**Poisson's ratios for a set of crystals of space group P3m1**

Calculations with PET-OMAD-S in UPET 0.3.1 were carried out for 15 crystals of space group P3m1, and the resulting Poisson's ratios are collected in the table. The column with the mean atomic mass is derived from the formula, not from the calculated results.

| crystal | Poisson's ratio | mean atomic mass (u) |
|---|---|---|
| InAuPdSb | 0.38 | 134.99 |
| In3Sb2As | 0.30 | 110.48 |
| Ga2InSb3 | 0.28 | 103.26 |
| Ge4SnPb | 0.30 | 102.74 |
| Ge2SnTe2Se | 0.23 | 99.69 |
| MgCd2Te2Se | 0.35 | 97.22 |
| CaMgCdSb2 | 0.26 | 84.06 |
| AlGaIn2As4 | 0.29 | 78.25 |
| MgCd3Se2S2 | 0.38 | 72.95 |
| AlGaIn2P4 | 0.29 | 56.28 |
| Al6Cu3Ir | 0.27 | 54.48 |
| Al2SbP | 0.29 | 51.67 |
| MgZnCdS3 | 0.35 | 49.71 |
| AlGaIn2N4 | 0.31 | 47.80 |
| ScInN2 | 0.35 | 46.95 |

In this set of crystals, mean atomic mass and Poisson's ratio do not appear to be related in any clear way.